For 8 crystals of space group I4_1/a, the densities were calculated with MACE-MPA-0 using MACE 0.3.16. The results are given below. No calculation is involved in the mean atomic mass, which is determined by the formula.

| crystal | mean atomic mass (u) | density (g/cm³) |
|---|---|---|
| Li4HN | 7.13 | 1.209 |
| ZrSiO4 | 30.55 | 4.946 |
| MgCu2O4 | 30.77 | 5.078 |
| CaCu2O4 | 33.02 | 4.785 |
| RbIO4 | 46.06 | 3.630 |
| WAsO4 | 53.79 | 8.168 |
| BiVO4 | 53.99 | 6.823 |
| BiAsO4 | 57.98 | 7.290 |

WAsO4 shows the highest density, 8.168 g/cm³, while Li4HN shows the lowest density, 1.209 g/cm³. Where the mean atomic mass is higher, the density is usually higher as well.

RbIO4 and ZrSiO4 run against this tendency: RbIO4 has the higher mean atomic mass (46.06 u against 30.55 u), yet its density is lower (3.630 g/cm³ against 4.946 g/cm³). The volume per atom of RbIO4 is 21.07 Å³, against 10.26 Å³ for ZrSiO4. This is why RbIO4 is less dense than ZrSiO4 even though its mean atomic mass is higher.